**Table of lattice parameter a, density of states near the Fermi level and density for crystals of space group P-6m2 that contain nitrogen**

For 7 crystals of space group P-6m2 that contain nitrogen, the table gives the lattice parameter a, density of states near the Fermi level and density, all calculated in VASP at the vdW-DF-cx level.

| crystal | a (Å) | DOS within 0.2 eV of the Fermi level (states/eV per atom) | density (g/cm³) |
|---|---|---|---|
| ZnSnN2 | 3.4478 | 0.263 | 5.97 |
| HfNbV2N4 | 2.9029 | 0.264 | 9.18 |
| ZnSiN2 | 3.1402 | 0.270 | 4.37 |
| Zr2HfNbN4 | 3.1011 | 0.361 | 9.29 |
| HfTi2NbN4 | 2.9897 | 0.426 | 8.60 |
| TaMoN2 | 2.8977 | 0.452 | 12.19 |
| TiTaN2 | 2.9107 | 0.652 | 10.45 |

- The density of states near the Fermi level ranges from 0.263 states/eV per atom for ZnSnN2 up to 0.652 states/eV per atom for TiTaN2.
- There is a general tendency here: the density of states near the Fermi level is mostly higher where the density is higher.
- ZnSnN2 and ZnSiN2 go against the trend. With 5.97 g/cm³ against 4.37 g/cm³, ZnSnN2 has the higher density, yet its density of states near the Fermi level of 0.263 states/eV per atom is lower than the 0.270 states/eV per atom of ZnSiN2.